# Films that contain aluminium: band gap, ionisation energy and electron affinity

The following band gap, ionisation energy and electron affinity values were obtained from SIESTA 5.4.2 calculations with PBE+D3(BJ). The set comprised 6 films that contain aluminium. All calculations used structures previously relaxed at the LDA level.

```
crystal             crystal structure    film  band gap (eV)  ionisation energy (eV)  electron affinity (eV)
AlB3As2P2(11-20)                  R3m   8.5 Å          0.409                    5.01                   4.599
AlGaO3(11-20)                     R3c   7.3 Å          2.387                    6.96                   4.572
Al3GaSbAs3(010)                    Cm   8.1 Å          0.965                    5.00                   4.034
Al3In2As3P2(11-20)                R3m   8.1 Å          1.209                    5.20                   3.991
AlP(10-10)                   wurtzite  13.3 Å          1.731                    5.54                   3.806
AlAs(10-10)                  wurtzite  13.8 Å          1.527                    5.23                   3.700
```

In most cases, the crystals with the higher ionisation energy also showed the larger band gap. AlB3As2P2(11-20) and Al3GaSbAs3(010) went against this trend. AlB3As2P2(11-20) had the higher ionisation energy of the two (5.01 eV against 5.00 eV), yet its band gap was smaller: 0.409 eV against 0.965 eV. AlGaO3(11-20) came out with the highest ionisation energy, 6.96 eV. At the other end, Al3GaSbAs3(010) gave 5.00 eV.